## Computed formation energy, maximum zone-centre phonon frequency without LO shift, mean nearest-neighbour distance and shear modulus of selected crystals that contain iridium

For 10 crystals that contain iridium, the formation energy, maximum zone-centre phonon frequency without LO shift, mean nearest-neighbour distance and shear modulus were calculated with PET-OMat-S using UPET 0.3.1, and the results are collected in the table below.

| crystal | structure | formation energy (eV/atom) | max. phonon at Γ, no LO shift (cm⁻¹) | mean nearest-neighbour distance (Å) | shear modulus (GPa) |
|---|---|---|---|---|---|
| AlIr | CsCl type | −0.955 | 278.9 | 2.61 | 102.5 |
| Pt3IrSi4 | Pm | −0.704 | 422.6 | 2.42 | 78.2 |
| Pd5IrSi2Ge | Amm2 | −0.573 | 390.1 | 2.45 | 47.0 |
| PtIr2RuSi8 | Pmm2 | −0.455 | 374.8 | 2.46 | 35.8 |
| IrRuSiGe | P2_1 | −0.394 | 418.9 | 2.40 | 43.7 |
| PdIr4 | C2/m | 0.054 | 200.3 | 2.70 | 158.2 |
| CoIr2Ru2 | R3m | 0.058 | 246.0 | 2.63 | 177.1 |
| Co2NiIr | P4/mmm | 0.058 | 236.0 | 2.51 | 112.5 |
| CoIr2Ru3 | P-3m1 | 0.082 | 242.1 | 2.64 | 178.8 |
| Co2AgIr | P3m1 | 0.209 | 281.6 | 2.53 | 70.5 |

PdIr4 has the largest mean nearest-neighbour distance in the table, at 2.70 Å, whereas the smallest mean nearest-neighbour distance belongs to IrRuSiGe, at 2.40 Å. If the crystals are compared in pairs, the one with the higher maximum zone-centre phonon frequency without LO shift usually has the smaller mean nearest-neighbour distance. AlIr and Co2NiIr go against this tendency. The maximum zone-centre phonon frequency without LO shift is higher for AlIr (278.9 cm⁻¹) than for Co2NiIr (236.0 cm⁻¹), whereas the mean nearest-neighbour distance of AlIr, 2.61 Å, is larger than that of Co2NiIr, 2.51 Å.

Whether all of these crystals can be made is not something this type of calculation can answer, and some exist only on paper.